## Substitution energy, maximum gap near the Fermi level and distance to the site's neighbours for a set of point defects in crystals that contain nitrogen

For 12 point defects in crystals that contain nitrogen, the substitution energy, maximum gap near the Fermi level and distance to the site's neighbours were calculated with PBEsol using VASP. The results are given below.

| crystal | crystal structure | defect | substitution energy (eV) | max. gap near the Fermi level (eV) | mean distance to neighbours (Å) |
|---|---|---|---|---|---|
| GaAl3N4 | Pm-3m | Mg-doped, cell of 32 atoms | -0.44 | 3.247 | 2.087 |
| Ga3AlN4 | P-43m | Si-doped, cell of 32 atoms | 1.86 | 2.309 | 1.784 |
| Si3N4 | P6_3/m | Ga-doped, cell of 28 atoms | 3.55 | 4.124 | 1.871 |
| BN | wurtzite | C-doped, −0.75% biaxial strain in the (0001) plane, cell of 36 atoms | 4.69 | 4.303 | 1.573 |
| Sc4In3N7 | C2/m | Se-doped, cell of 28 atoms | 2.84 | 1.256 | 2.540 |
| ScInN2 | R-3m | Mg-doped, −2% biaxial strain in the (0001) plane, cell of 28 atoms | -1.34 | 1.740 | 2.276 |
| Sc3Al2N5 | R-3m | Zn-doped, cell of 40 atoms | 3.99 | 0.552 | 2.183 |
| Ga2InN3 | P6_3mc | Zn-doped, cell of 36 atoms | 0.64 | 0.577 | 1.992 |
| YScGaN3 | P3m1 | Si-doped, cell of 24 atoms | -0.37 | 0.350 | 2.051 |
| YAlN2 | R-3m | Zn-doped, cell of 28 atoms | 4.01 | 1.036 | 2.291 |
| Si2GeN4 | Cc | In-doped, cell of 28 atoms | 2.70 | 3.151 | 2.056 |
| ScAlGaN3 | I4mm | Zn-doped, cell of 30 atoms | 1.55 | 0.743 | 2.199 |

Within this set, the maximum gap near the Fermi level does not follow the substitution energy in any clear way.

Neutral defects are assumed throughout. The reference for exchanged atoms is the pure elements.